### Calculated lattice parameter a and bulk modulus for crystals of the NiAs type

For 13 crystals of the NiAs type, the lattice parameter a and bulk modulus given here were computed with MACE-MPA-0, using MACE 0.3.16.

| crystal | a (Å) | bulk modulus (GPa) |
|---|---|---|
| TaC | 3.059 | 352.68 |
| AlN | 2.847 | 274.07 |
| TiN | 2.919 | 264.30 |
| ZrN | 3.177 | 226.48 |
| CoRh | 2.664 | 225.76 |
| AlRu | 2.882 | 174.52 |
| InN | 3.264 | 168.87 |
| NiGe | 3.641 | 129.01 |
| AlAs | 3.729 | 81.24 |
| GaAs | 3.749 | 70.77 |
| LaAs | 4.296 | 63.71 |
| MgTe | 4.232 | 48.46 |
| PbS | 4.175 | 47.69 |

The lattice parameter a ranges from 2.664 Å for CoRh to 4.296 Å for LaAs. The bulk modulus and the lattice parameter a largely move against each other, and a smaller lattice parameter a is found mostly among the crystals whose bulk modulus is higher. Among the crystals that break the pattern are TaC and CoRh, where a higher bulk modulus for TaC (352.68 GPa against 225.76 GPa) goes with a larger lattice parameter a (3.059 Å against 2.664 Å). Separating out the 3 crystals that contain arsenic gives a mean lattice parameter a of 3.925 Å for that group and 3.286 Å for the remainder.